## Crystals of space group P-6m2 that contain fluorine: calculated lattice parameter c, band gap and effective electron mass

The table below lists the lattice parameter c, band gap and effective electron mass of 11 crystals of space group P-6m2 that contain fluorine. All values were calculated with r2SCAN in VASP.

| crystal | c (Å) | band gap (eV) | electron mass (mₑ) |
|---|---|---|---|
| KCaCO3F | 4.468 | 4.963 | 0.608 |
| KSrCO3F | 4.716 | 4.713 | 0.613 |
| KMgCO3F | 4.017 | 4.422 | 0.534 |
| KSrGeO3F | 4.607 | 3.260 | 0.547 |
| NaCdCO3F | 4.265 | 2.880 | 0.453 |
| KMnCO3F | 4.211 | 2.877 | 0.502 |
| NaZnCO3F | 3.804 | 2.800 | 0.445 |
| SrAgCO3F | 4.571 | 2.317 | 0.747 |
| CsCdCO3F | 4.823 | 2.063 | 0.414 |
| RbZnCO3F | 4.283 | 1.677 | 0.409 |
| KCdGeO3F | 4.275 | 1.511 | 0.333 |

The largest effective electron mass in the table was found for SrAgCO3F (0.747 mₑ), the smallest for KCdGeO3F (0.333 mₑ). A tendency was apparent for the band gap to be larger in crystals whose effective electron mass was larger.

This did not hold for SrAgCO3F and KMgCO3F. The effective electron mass of SrAgCO3F, 0.747 mₑ, exceeded that of KMgCO3F, 0.534 mₑ, but the band gap of SrAgCO3F was smaller, at 2.317 eV against 4.422 eV. For the series KMgCO3F 0.534 mₑ, KCaCO3F 0.608 mₑ, KSrCO3F 0.613 mₑ, which differed only in one element taken from successive periods of the same group, the effective electron mass increased each time.